### Table of density, transverse speed of sound, elastic constant C44 and density of states near the Fermi level for crystals that contain iridium

The density, transverse speed of sound, elastic constant C44 and density of states near the Fermi level in this table were calculated for 10 crystals that contain iridium with PBEsol. The calculations were run in the unnamed code.

| crystal | structure | density (g/cm³) | transverse speed of sound (km/s) | C44 (GPa) | DOS within 0.2 eV of the Fermi level (states/eV per atom) |
|---|---|---|---|---|---|
| In2Ir | antifluorite | 11.086 | 1.77 | 35.9 | 0.49 |
| IrSn2 | fluorite | 11.157 | 1.81 | 33.9 | 0.44 |
| AlGaIr2 | P4/mmm | 14.729 | 2.14 | 104.8 | 0.39 |
| Cu2Ir | CdI2 type | 14.133 | 2.63 | 76.1 | 0.70 |
| CuIr3 | P-6m2 | 19.572 | 2.64 | 92.1 | 1.09 |
| PtIr3 | Cu3Au type | 22.431 | 2.92 | 224.0 | 1.23 |
| NbIr3 | Cu3Au type | 19.013 | 3.42 | 269.8 | 0.39 |
| FeIr3 | Cu3Au type | 19.976 | 3.48 | 285.4 | 1.14 |
| Al3NiIrRu | P4mm | 9.377 | 3.56 | 124.3 | 0.27 |
| IrRu2 | CdI2 type | 16.060 | 3.86 | 212.3 | 0.92 |

As a rule, though with some exceptions, the crystals with the higher densities also have the higher densities of states near the Fermi level. NbIr3 goes against this trend. Its density is higher than that of Cu2Ir, 19.013 g/cm³ against 14.133 g/cm³. Yet its density of states near the Fermi level is lower, 0.39 states/eV per atom against 0.70 states/eV per atom. PtIr3 shows the highest density of states near the Fermi level in the table (1.23 states/eV per atom), while the lowest belongs to Al3NiIrRu (0.27 states/eV per atom).